In this experiment 16 crystals of space group P4/mmm were calculated with AM05 in SIESTA 5.4.2, and their maximum zone-centre phonon frequency without LO shift and mean nearest-neighbour distance are set out below.

```
crystal,"max. phonon at Γ, no LO shift (cm⁻¹)",mean nearest-neighbour distance (Å)
HfWO4,639.61,2.135
ZnCdCu2O4,581.69,2.183
ZnCdSn2O4,283.81,2.389
FeNi,309.11,2.470
LaLuN2,433.05,2.515
Cu2AgRh,258.17,2.578
NiPt,261.21,2.599
MgZr2As3Cl,270.24,2.635
CsMg4As2P,317.32,2.802
LiCdAg6,357.14,2.841
CsPbIF2,110.50,2.859
NaSc2CuTe4,246.79,2.908
NaSc2AgTe4,244.63,2.947
NaSc2HgTe4,219.74,2.985
KGeI2Br,73.80,3.075
MgIn,214.10,3.163
```

On the whole, the mean nearest-neighbour distance is smaller where the maximum zone-centre phonon frequency without LO shift is higher. LiCdAg6 and Cu2AgRh do not fit the pattern. With 357.14 cm⁻¹, LiCdAg6 has a higher maximum zone-centre phonon frequency without LO shift than Cu2AgRh with 258.17 cm⁻¹, yet the mean nearest-neighbour distance of LiCdAg6 (2.841 Å) is larger than that of Cu2AgRh (2.578 Å). The maximum zone-centre phonon frequency without LO shift ranges from 73.80 cm⁻¹ for KGeI2Br to 639.61 cm⁻¹ for HfWO4.

These results do not indicate which of the crystals can be prepared. Some of them have so far existed only on paper.